Effective hole mass and minimum direct gap for a set of crystals of space group R-3 that contain oxygen

Here are 8 crystals of space group R-3 that contain oxygen with their effective hole mass and minimum direct gap. None of these numbers were measured. They come from PBE calculations run in VASP 6.6.1. No calculation went into the mean atomic mass. The formula determines it.

| crystal | hole mass (mₑ) | minimum direct gap (eV) | mean atomic mass (u) |
|---|---|---|---|
| Zr8O13 | 0.658 | 0.8 | 45 |
| La2TiPbO6 | 0.881 | 2.2 | 63 |
| MoSiH2O6 | 0.902 | 1.6 | 22 |
| ZrMoH2O6 | 0.718 | 1.9 | 29 |
| La2HfPbO6 | 0.964 | 2.8 | 76 |
| NbSbH2O6 | 1.132 | 2.6 | 31 |
| Tl6WO6 | 0.623 | 1.8 | 116 |
| La2ZrPbO6 | 0.945 | 2.8 | 67 |

At the top for effective hole mass stands NbSbH2O6, with 1.132 mₑ. At the bottom stands Tl6WO6, with 0.623 mₑ. There is a clear trend. A larger minimum direct gap tends to come with a larger effective hole mass. A few crystals may break it. ZrMoH2O6 and MoSiH2O6 go against the trend. The minimum direct gap is 1.9 eV for ZrMoH2O6 and 1.6 eV for MoSiH2O6. But the effective hole mass is 0.718 mₑ for ZrMoH2O6 and 0.902 mₑ for MoSiH2O6, so it is smaller for ZrMoH2O6. The series La2TiPbO6 0.881 mₑ, La2ZrPbO6 0.945 mₑ, La2HfPbO6 0.964 mₑ swaps one element for the next one down its group. The effective hole mass increases at each step.